## The band gaps of crystals that contain indium

For 11 crystals that contain indium, the table gives the band gaps as optB88-vdW calculations in CP2K yield them. A prior relaxation with LDA supplies the crystal structures for these calculations. The mean atomic mass in the table follows from the formula and not from the calculations.

| crystal | structure | mean atomic mass (u) | band gap (eV) |
|---|---|---|---|
| Sc3Al2InN6 | C2/m | 32.31 | 1.40 |
| Sc3AlIn2N6 | C2/m | 39.63 | 1.68 |
| InGaZnO4 | R3m | 44.85 | 1.36 |
| ScInN2 | C2/m | 46.95 | 1.83 |
| Al2In2As3N | Pm | 65.30 | 0.00 |
| GaIn2P3 | P3m1 | 65.38 | 0.60 |
| Al2In2As3P | Pm | 67.42 | 0.84 |
| Al2In2SbAs3 | Pm | 78.77 | 0.51 |
| GaIn2As3 | P3m1 | 87.35 | 0.00 |
| In2Pd8Se | P4/mmm | 105.45 | 0.00 |
| GaIn2Sb3 | P3m1 | 110.77 | 0.00 |

Averaged over the 3 crystals that contain scandium, the band gap comes to 1.64 eV, compared with 0.41 eV for the rest. As a rule, the crystals with the higher mean atomic mass show the smaller band gap. Compare Al2In2SbAs3 with Al2In2As3N: the mean atomic mass of Al2In2SbAs3, 78.77 u, exceeds that of Al2In2As3N, 65.30 u, yet the band gap of Al2In2SbAs3, 0.51 eV, is larger than the 0.00 eV of Al2In2As3N.

Some of these crystals exist only on paper, and calculations of this kind do not show whether all of them can be made.